Calculated electron affinity, ionisation energy and minimum direct gap (method LDA, code CP2K 2026.2) are tabulated for 9 films with (110) faces. Geometries were taken from a prior relaxation with PBEsol.

| crystal | crystal structure | film | electron affinity (eV) | ionisation energy (eV) | minimum direct gap (eV) |
|---|---|---|---|---|---|
| InAlN2(110) | I-42d | 8.3 Å | 4.65 | 5.56 | 0.988 |
| GaN(110) | zinc blende | 9.5 Å | 4.56 | 6.12 | 1.613 |
| Cs2InAgF6(110) | Fm-3m | 9.6 Å | 4.42 | 6.33 | 1.907 |
| ZnS(110) | zinc blende | 9.5 Å | 3.75 | 6.06 | 2.307 |
| Sc3AlInN5(110) | I4mm | 8.9 Å | 3.39 | 4.20 | 0.808 |
| Sc2InN3(110) | I4/mmm | 9.1 Å | 3.33 | 4.45 | 1.126 |
| YScInN3(110) | I4mm | 9.3 Å | 3.20 | 4.07 | 0.863 |
| YScN2(110) | P4/mmm | 4.7 Å | 2.93 | 3.17 | 0.242 |
| La2YCu3O6(110) | C2/m | 7.2 Å | 2.04 | 4.37 | 2.409 |

The ionisation energy follows the electron affinity in most cases: a larger electron affinity, a higher ionisation energy. InAlN2(110) has a larger electron affinity than Cs2InAgF6(110), 4.65 eV against 4.42 eV, but a lower ionisation energy, 5.56 eV against 6.33 eV. This runs against the trend.

The electron affinity ranges from 2.04 eV for La2YCu3O6(110) to 4.65 eV for InAlN2(110). The mean electron affinity is 2.72 eV for the 3 crystals that contain yttrium and 4.02 eV for all others.